# Formation energy, mean nearest-neighbour distance and density of crystals of four elements

We report here the formation energy, mean nearest-neighbour distance and density of 13 crystals of four elements, as calculated at the PBEsol level in SIESTA 5.4.2.

| crystal | structure | formation energy (eV/atom) | mean nearest-neighbour distance (Å) | density (g/cm³) |
|---|---|---|---|---|
| Li6BrClO2 | P4/mmm | -1.9852 | 2.11 | 2.62 |
| Sr4Li4Al3Sn | P3m1 | -0.2368 | 3.07 | 2.91 |
| HfTi2NbSi8 | Pm | -0.6313 | 2.52 | 5.59 |
| TiNbCo2Si2 | P2_1/m | -0.8513 | 2.38 | 6.76 |
| Hf8Al2C3N3 | P-3m1 | -1.3533 | 2.34 | 11.69 |
| Lu2ScGaSe6 | P-6m2 | -1.3468 | 2.63 | 5.96 |
| Ge2Sb2Te4Se | Cm | -0.0915 | 2.82 | 6.15 |
| NbSi6Ge2C5 | R3m | 0.1304 | 2.06 | 4.12 |
| K2TaNbO6 | Pm | -2.7666 | 2.11 | 5.85 |
| Na4SiGeO6 | Cm | -2.1707 | 1.89 | 2.97 |
| Zn3Cd2Te2Se3 | R3m | -0.4221 | 2.56 | 5.54 |
| Ba2TiVS6 | P-3m1 | -1.8233 | 2.56 | 4.41 |
| BaNi2AsP | I4mm | -0.7721 | 2.48 | 6.43 |

The density gives no useful indication of the mean nearest-neighbour distance for the crystals listed here. The highest density in the table is that of Hf8Al2C3N3 (11.69 g/cm³), and the lowest is that of Li6BrClO2 (2.62 g/cm³). The 3 crystals that contain oxygen have a mean density of 3.81 g/cm³, compared with 5.96 g/cm³ for the remainder.